**Crystals with the rock-salt structure: band gap and mean nearest-neighbour distance from calculations**

What you see in the table are the band gap and mean nearest-neighbour distance of 11 crystals with the rock-salt structure, calculated with LAK using VASP. The column with the mean atomic mass needs no calculation at all. You can read it off the formula.

| crystal | band gap (eV) | mean atomic mass (u) | mean nearest-neighbour distance (Å) |
|---|---|---|---|
| KCl | 5.814 | 37.3 | 3.12 |
| RbCl | 5.452 | 60.5 | 3.28 |
| CsCl | 5.269 | 84.2 | 3.48 |
| KBr | 5.064 | 59.5 | 3.28 |
| CaO | 4.332 | 28.0 | 2.42 |
| CaTe | 2.201 | 83.8 | 3.22 |
| NiO | 1.241 | 37.3 | 2.12 |
| PtS | 0.000 | 113.6 | 2.55 |
| InTe | 0.000 | 121.2 | 3.19 |
| FeO | 0.000 | 35.9 | 2.15 |
| VH | 0.000 | 26.0 | 1.98 |

In general, a larger mean nearest-neighbour distance comes with a higher mean atomic mass in this table, with some exceptions. One pair that breaks the pattern is KBr and PtS. The mean nearest-neighbour distance of KBr is 3.28 Å and that of PtS is 2.55 Å, yet the mean atomic mass of KBr, 59.5 u, is lower than the 113.6 u of PtS.